### Crystals of space group R3m that contain selenium: Fermi velocity, volume per atom and density

What follows are the calculated Fermi velocity, volume per atom and density of 9 crystals of space group R3m that contain selenium. The method was rVV10, and the program was the unnamed code.

```
crystal   mean Fermi velocity (×10⁵ m/s)  volume per atom (Å³)  density (g/cm³)
ZrSe2                                1.4                  25.9              5.3
TiSe2                                1.5                  22.7              5.0
NbSeS                                2.1                  21.5              5.3
NbSe2                                2.2                  22.8              6.1
TaSe2                                2.5                  22.9              8.2
TaSeS                                2.5                  21.4              7.5
ReSeS                                2.6                  19.5              8.4
CdSnTeSe                             4.6                  28.8              6.3
HgSnTeSe                             6.9                  28.9              7.5
```

Crystals with a higher Fermi velocity tend to have a higher density as well. CdSnTeSe and TaSe2 go against this tendency. CdSnTeSe has the higher Fermi velocity, 4.6 ×10⁵ m/s against 2.5 ×10⁵ m/s. Yet its density is lower, 6.3 g/cm³ against 8.2 g/cm³. The tendency also breaks down for HgSnTeSe and ReSeS. With 6.9 ×10⁵ m/s, HgSnTeSe has a higher Fermi velocity than ReSeS, which has 2.6 ×10⁵ m/s. Even so, the density of HgSnTeSe is lower, at 7.5 g/cm³ versus 8.4 g/cm³. Of all the crystals here, HgSnTeSe has the highest Fermi velocity, at 6.9 ×10⁵ m/s. ZrSe2 has the lowest, at 1.4 ×10⁵ m/s.